The table below gives the band gaps of 6 crystals of space group Cm that contain selenium, which I calculated with PBE+D3 in VASP. All structures used here had first been relaxed with PBEsol. Unlike the other columns, the mean atomic mass is fixed by the formula.

```
crystal	band gap (eV)	mean atomic mass (u)
Mg4Se3S	2.8	45.8
Zn4Se3S	1.5	66.3
Cd4Se3S	0.8	89.8
Al2GaInSe6	0.6	71.2
KLiAg6Se4	0.0	84.1
Hg4Se3S	0.0	133.9
```

As a rule, a larger band gap goes with a lower mean atomic mass here, with some exceptions. Cd4Se3S and Al2GaInSe6 go against this: Cd4Se3S has the larger band gap of the two (0.8 eV against 0.6 eV), yet its mean atomic mass is higher (89.8 u against 71.2 u). The series Zn4Se3S 1.5 eV, Cd4Se3S 0.8 eV, Hg4Se3S 0.0 eV changes only one element, down the group, and the band gap decreases each time.